Crystals of space group Imm2 that contain phosphorus: formation energy and isotopically pure lattice thermal conductivity at 300 K

This table gives formation energy and isotopically pure lattice thermal conductivity at 300 K for 11 crystals of space group Imm2 that contain phosphorus. Calculations done in UPET at the PET-OMat-S level.

```
crystal     formation energy (eV/atom)  lattice thermal conductivity at 300 K, single isotopes (W/(m K))
Al3AsPN                         −0.590                                                             21.46
B3SbP2                          −0.080                                                            142.08
Al3Sb2P                         −0.275                                                             30.16
P3N5                            −0.273                                                             71.49
GaIn4As2P3                      −0.244                                                             17.20
Ga3P2N                          −0.329                                                             38.73
In3Sb2P                         −0.129                                                              8.76
AlGa2AsP2                       −0.446                                                             35.26
Ga3SbP2                         −0.286                                                             25.61
Al3P2N                          −0.741                                                             39.35
Ga3Sb2P                         −0.199                                                             16.01
```

B3SbP2 has the highest formation energy in the table, −0.080 eV/atom. Al3P2N has the lowest, −0.741 eV/atom. In this table, formation energy does not track isotopically pure lattice thermal conductivity at 300 K in any visible way.

Close in isotopically pure lattice thermal conductivity at 300 K, not in formation energy. Ga3P2N: 38.73 W/(m K) and −0.329 eV/atom. Al3P2N: 39.35 W/(m K) and −0.741 eV/atom. One element changes down a group: Al3Sb2P −0.275 eV/atom, Ga3Sb2P −0.199 eV/atom, In3Sb2P −0.129 eV/atom. Formation energy rises at each step.